## Ionisation energy and electron affinity for films that contain antimony

Here is what I got for 8 films that contain antimony. The table lists their ionisation energy and electron affinity, all calculated with r2SCAN+D4 in VASP. All geometries had been relaxed with r2SCAN before I ran these calculations.

```json
[
  {"crystal": "MgSb2O6(100)", "crystal structure": "P4_2/mnm", "film": "9.4 Å", "ionisation energy (eV)": 8.59, "electron affinity (eV)": 6.26},
  {"crystal": "AlIn2SbP2(010)", "crystal structure": "Imm2", "film": "6.4 Å", "ionisation energy (eV)": 4.77, "electron affinity (eV)": 4.71},
  {"crystal": "InAuSb2(11-20)", "crystal structure": "P3m1", "film": "6.4 Å", "ionisation energy (eV)": 4.79, "electron affinity (eV)": 4.67},
  {"crystal": "Ga3Sb2As(100)", "crystal structure": "I-4m2", "film": "6.3 Å", "ionisation energy (eV)": 4.82, "electron affinity (eV)": 4.61},
  {"crystal": "SbAs(11-20)", "crystal structure": "R3m", "film": "6.1 Å", "ionisation energy (eV)": 5.07, "electron affinity (eV)": 4.53},
  {"crystal": "Al2InSb3(100)", "crystal structure": "I-4m2", "film": "11.1 Å", "ionisation energy (eV)": 4.93, "electron affinity (eV)": 4.13},
  {"crystal": "KAgSb2S4(100)", "crystal structure": "C2", "film": "17.1 Å", "ionisation energy (eV)": 5.13, "electron affinity (eV)": 3.62},
  {"crystal": "NaMgSb(001)", "crystal structure": "P4/nmm", "film": "7.6 Å", "ionisation energy (eV)": 3.27, "electron affinity (eV)": 1.50}
]
```

I get the largest electron affinity for MgSb2O6(100), 6.26 eV, and the smallest electron affinity for NaMgSb(001), 1.50 eV. I can't see any clear relation between the electron affinity and the ionisation energy in this table.